# Crystals that contain cobalt, computed shear modulus and maximum zone-centre phonon frequency without LO shift

This table holds calculated shear modulus and maximum zone-centre phonon frequency without LO shift for 10 crystals that contain cobalt. The calculations used SevenNet-0 as implemented in SevenNet.

\begin{tabular}{lrrr}
\hline
crystal & structure & shear modulus (GPa) & max. phonon at Γ, no LO shift (cm⁻¹) \\
\hline
FeCoNiRe & Pmmm & 74.8 & 230.60 \\
TiCo2RuSi4 & R-3m & 50.9 & 390.13 \\
Co3Cu & P-6m2 & 49.5 & 227.04 \\
MnFeCo5Pt & Pmmm & 46.5 & 213.99 \\
VFeCoNi & Pmmm & 43.7 & 231.52 \\
CoPtSiGe & Pmc2\_1 & 40.1 & 359.34 \\
CoNiMo2 & Pmmm & 35.8 & 218.76 \\
ScTaCo2 & P4/mmm & 31.6 & 210.00 \\
NaCo5O3F5 & Cm & 20.9 & 513.10 \\
CoNiPtSi6 & P3m1 & 17.4 & 387.85 \\
\hline
\end{tabular}

For FeCoNiRe the shear modulus is 74.8 GPa, the highest shear modulus listed. For CoNiPtSi6 it is 17.4 GPa, the lowest shear modulus listed. The maximum zone-centre phonon frequency without LO shift and the shear modulus show no consistent connection here. Mean shear modulus: 55.0 GPa for the 3 crystals that contain iron, 35.2 GPa for the rest.